## Crystals of space group P6_3mc: minimum direct gap, elastic constant C11 and Poisson's ratio

The table lists the minimum direct gap, elastic constant C11 and Poisson's ratio of 10 crystals of space group P6_3mc, calculated with r2SCAN in VASP.

<table>
<tr><th>crystal</th><th>minimum direct gap (eV)</th><th>C11 (GPa)</th><th>Poisson's ratio</th></tr>
<tr><td>Si2SnC3</td><td>2.833</td><td>392</td><td>0.1947</td></tr>
<tr><td>Si2PbC3</td><td>1.311</td><td>350</td><td>0.2060</td></tr>
<tr><td>Ga4SbP3</td><td>0.862</td><td>148</td><td>0.2337</td></tr>
<tr><td>Ga4SbAs3</td><td>0.495</td><td>129</td><td>0.2358</td></tr>
<tr><td>SiSn</td><td>0.611</td><td>126</td><td>0.2296</td></tr>
<tr><td>MgS</td><td>4.156</td><td>92</td><td>0.3428</td></tr>
<tr><td>KSnP</td><td>1.227</td><td>71</td><td>0.2304</td></tr>
<tr><td>KSnAs</td><td>0.701</td><td>61</td><td>0.2335</td></tr>
<tr><td>MgCd2Te3</td><td>1.616</td><td>59</td><td>0.3463</td></tr>
<tr><td>KSnSb</td><td>0.556</td><td>49</td><td>0.2423</td></tr>
</table>

MgS has the largest minimum direct gap in the table, 4.156 eV, and Ga4SbAs3 the smallest, 0.495 eV. Comparing the elastic constant C11 with the minimum direct gap does not reveal any clear pattern here. The 3 crystals that contain antimony have a mean minimum direct gap of 0.638 eV. For the others, the mean is 1.779 eV.